# The outward shift of the neighbours, maximum shift of a host atom and defect formation energy of tellurium vacancies

For 9 tellurium vacancies, the table gives the outward shift of the neighbours, maximum shift of a host atom and defect formation energy. These are calculated values, obtained with PET-OMAD-S in UPET 0.3.1.

```
crystal     crystal structure                                                       defect  mean outward shift of neighbours (Å)  max. shift of a host atom (Å)  defect formation energy (eV)
BiSb3Te5Se                  –            Te vacancy (site 2 of 5), sheet, cell of 19 atoms                                -0.060                           0.15                         1.147
SnPbTeS                   R3m                                 Te vacancy, cell of 27 atoms                                -0.088                           0.40                         1.728
Ge4TeSe3                  R3m                                 Te vacancy, cell of 31 atoms                                -0.186                           0.46                         1.570
CdHg2Te3                 P3m1         Te vacancy (next to 1 Cd and 3 Hg), cell of 23 atoms                                -0.661                           3.90                         1.436
MoTeSe                      –            Te vacancy (site 2 of 2), sheet, cell of 35 atoms                                 0.084                           0.12                         1.847
ScBiTe2Se                   –  Te vacancy (next to 1 Bi and 2 Sc), sheet, cell of 19 atoms                                -0.012                           0.37                         2.044
PtTe2               CdI2 type                                 Te vacancy, cell of 26 atoms                                 0.147                           0.15                         2.028
ZnTe                   P6_3mc                   Te vacancy (site 1 of 3), cell of 35 atoms                                -0.110                           1.09                         3.000
GeSb2Te4                 R-3m         Te vacancy (next to 3 Ge and 3 Te), cell of 27 atoms                                 0.012                           0.13                         0.772
```

In general, crystals with a larger outward shift of the neighbours have a smaller maximum shift of a host atom, although the relation is only approximate. One exception is the Te vacancy in PtTe2, with an outward shift of the neighbours of 0.147 Å and a maximum shift of a host atom of 0.15 Å, compared with the Te vacancy in GeSb2Te4, with an outward shift of the neighbours of 0.012 Å and a maximum shift of a host atom of 0.13 Å. Its outward shift of the neighbours is larger, but its maximum shift of a host atom is larger. Of all the crystals listed, the Te vacancy in PtTe2 has the largest outward shift of the neighbours (0.147 Å) and the Te vacancy in CdHg2Te3 the smallest (-0.661 Å).

Defects are taken as neutral, and atoms removed or added are exchanged with the pure elements.